**Crystals with the cubic perovskite structure that contain oxygen and their density and mean nearest-neighbour distance**

The following table contains calculated density and mean nearest-neighbour distance for 7 crystals with the cubic perovskite structure that contain oxygen. All calculations used AFQMC and were run in the unnamed code.

\begin{tabular}{lrr}
\hline
crystal & density (g/cm³) & mean nearest-neighbour distance (Å) \\
\hline
MgTiO3 & 3.63 & 2.059 \\
CaSiO3 & 4.22 & 1.936 \\
CaGeO3 & 5.13 & 2.021 \\
SrTiO3 & 5.14 & 2.110 \\
SrSiO3 & 5.57 & 1.978 \\
SrGeO3 & 6.33 & 2.055 \\
SiPbO3 & 9.34 & 2.000 \\
\hline
\end{tabular}

The mean nearest-neighbour distance and the density do not appear to be correlated in any obvious way for these crystals. With a mean nearest-neighbour distance of 2.059 Å for MgTiO3 and 2.055 Å for SrGeO3, the two crystals are almost equal in this respect, but the density is 3.63 g/cm³ for MgTiO3 and 6.33 g/cm³ for SrGeO3.